Table of volume per atom, transverse speed of sound and elastic constant C33 for crystals of space group R3m that contain carbon

Below are the volume per atom, transverse speed of sound and elastic constant C33 for 17 crystals of space group R3m that contain carbon. I computed every value with PET-OMat-S in UPET.

```
crystal      volume per atom (Å³)  transverse speed of sound (km/s)  C33 (GPa)
Si4GeC5                      10.8                              6.79      502.4
VSi4C5                       10.7                              6.06      450.4
Zr2Ti5C3N4                   10.7                              5.23      442.4
NbSiC2                       12.5                              4.04      381.1
TiNb4CN4                     10.9                              3.95      383.6
Nb4CrCN4                     10.7                              3.94      371.3
Hf3VWC5                      11.3                              3.84      475.1
HfVCN                        10.6                              3.82      438.1
HfVWC2                       12.1                              3.29      429.2
VGaC2                        12.3                              3.18      225.2
TaWMoC2                      12.1                              3.00      439.8
Si4Ge4SnC                    20.8                              2.91      153.5
ZrCrSiC                      13.6                              2.73      250.1
VInC2                        14.1                              2.71      205.7
TiCrSiC                      11.9                              2.53      269.1
Cu4SeC4S3N4                  18.1                              2.42      202.8
VTlC2                        14.8                              2.36      212.1
```

I get the lowest transverse speed of sound for VTlC2 (2.36 km/s) and the highest transverse speed of sound for Si4GeC5 (6.79 km/s). Where the transverse speed of sound is higher, the elastic constant C33 is usually higher too. The rule is not strict.

Nb4CrCN4 and TaWMoC2 do not fit the trend: transverse speed of sound 3.94 km/s against 3.00 km/s, yet elastic constant C33 371.3 GPa against 439.8 GPa, so the elastic constant C33 of Nb4CrCN4 is lower. NbSiC2 and Hf3VWC5 likewise do not fit. I get a higher transverse speed of sound for NbSiC2 (4.04 km/s) than for Hf3VWC5 (3.84 km/s), and still the elastic constant C33 of NbSiC2 (381.1 GPa) is lower than that of Hf3VWC5 (475.1 GPa). Replacing one element by the next in its group, VGaC2 3.18 km/s, VInC2 2.71 km/s, VTlC2 2.36 km/s, lowers the transverse speed of sound each time.